We calculated the shear modulus and elastic constant C44 of 12 crystals of the CsCl type. The method was PW91. The program was SIESTA 5.4.2. The results are collected in the table below.

| crystal | shear modulus (GPa) | C44 (GPa) |
|---|---|---|
| LaAg | 10.24 | 22 |
| LiAg | 16.91 | 33 |
| LiMg | 20.15 | 35 |
| LiHg | 28.74 | 40 |
| ZrCu | 30.63 | 50 |
| MgAg | 30.80 | 52 |
| ZnAg | 20.71 | 59 |
| MgAu | 41.41 | 64 |
| TiAu | 23.25 | 64 |
| CuPd | 41.87 | 96 |
| FeCo | 97.05 | 134 |
| AlIr | 93.07 | 135 |

- The elastic constant C44 and the shear modulus tend to move together. Where the elastic constant C44 is higher, the shear modulus is usually higher too. A few crystals may not follow this.
- Here is one exception. The elastic constant C44 of TiAu is 64 GPa, and that of MgAg is 52 GPa. So TiAu has the higher elastic constant C44. But the shear modulus of TiAu is lower: 23.25 GPa, compared with 30.80 GPa for MgAg.
- Likewise, ZnAg and LiHg do not fit the tendency. The elastic constant C44 of ZnAg, 59 GPa, is higher than the 40 GPa of LiHg. Even so, ZnAg has the lower shear modulus. Its value is 20.71 GPa, while LiHg has 28.74 GPa.
- Now split the table into two groups. 3 crystals contain lithium. Their mean elastic constant C44 is 36 GPa. The remaining crystals have a mean elastic constant C44 of 75 GPa.